# Computed mean nearest-neighbour distance, surface energy and work function for a set of films with (111) faces

The following table reports calculated mean nearest-neighbour distance, surface energy and work function for 9 films with (111) faces. The calculations were made with PBEsol, and GPAW 26.7.0 was used throughout.

```
crystal       crystal structure    film  mean nearest-neighbour distance (Å)  surface energy (J/m²)  work function (eV)
TiAl3(111)           Cu3Au type  11.4 Å                               2.7251                  1.128                4.48
Cu3Ag(111)           Cu3Au type   8.6 Å                               2.5663                  1.352                4.84
Co(111)                     fcc   6.0 Å                               2.4329                  2.522                5.16
Ag3Pt(111)           Cu3Au type   4.6 Å                               2.7594                  1.249                5.06
CoCu2(111)             fluorite   9.4 Å                               2.3210                  1.214                4.96
Co3Mo(111)           Cu3Au type   4.1 Å                               2.3882                  2.747                5.11
Mn3Ge(111)           Cu3Au type   8.3 Å                               2.4815                  2.150                4.71
LiAl3(111)           Cu3Au type   6.9 Å                               2.8097                  0.904                4.08
Rb2WCl6(111)              Fm-3m  17.0 Å                               2.5996                  0.080                4.00
```

In general, a larger work function is accompanied by a higher surface energy, though the relation is not strict. An exception is found in Ag3Pt(111) and Mn3Ge(111). The work function of Ag3Pt(111) is larger (5.06 eV against 4.71 eV), but its surface energy, at 1.249 J/m², is lower than that of Mn3Ge(111), at 2.150 J/m². At the upper end of the range in work function stands Co(111), with 5.16 eV. At the lower end stands Rb2WCl6(111), with 4.00 eV. The 3 crystals that contain cobalt have a mean work function of 5.08 eV, while the remaining crystals have a mean of 4.53 eV.